Table of band gap and energy above the bulk for sheets that contain sulfur

Band gap and energy above the bulk, calculated with PBE+D3(BJ) in GPAW, for 17 sheets that contain sulfur. Values are below.

| crystal | form | band gap (eV) | energy above the bulk (J/m²) |
|---|---|---|---|
| In6Te2Se3S | single layer | 1.6 | 0.28 |
| Ga3Se2S | single layer | 2.2 | 0.31 |
| Zr2Sn2Se3S5 | 2 layers | 0.0 | 0.40 |
| Hf2TeSeS2 | single layer | 0.0 | 0.40 |
| Cu2WS4 | single layer | 1.6 | 0.41 |
| ZrHfS6 | 2 layers | 0.9 | 0.41 |
| AlBiS3 | 3 layers | 0.0 | 0.43 |
| Hf2Se3S3 | 3 layers | 0.0 | 0.43 |
| Hf4Te4SeS3 | 2 layers | 0.0 | 0.45 |
| FeS | single layer | 0.0 | 0.48 |
| TaPtSeS3 | single layer | 0.0 | 0.51 |
| HfPtSe3S | 4 layers | 0.3 | 0.51 |
| WS2 | 3 layers | 1.1 | 0.58 |
| W2MoTeS5 | 2 layers | 1.0 | 0.58 |
| Pt4SeS7 | single layer | 1.7 | 0.59 |
| ReWMo2S8 | 2 layers | 0.0 | 0.59 |
| ZrPbS2F2 | 3 layers | 0.0 | 1.19 |

Energy above the bulk and band gap do not follow each other here in any clear way. W2MoTeS5 and ReWMo2S8 have nearly the same energy above the bulk (0.58 J/m² and 0.59 J/m²). Their band gaps differ clearly: 1.0 eV and 0.0 eV.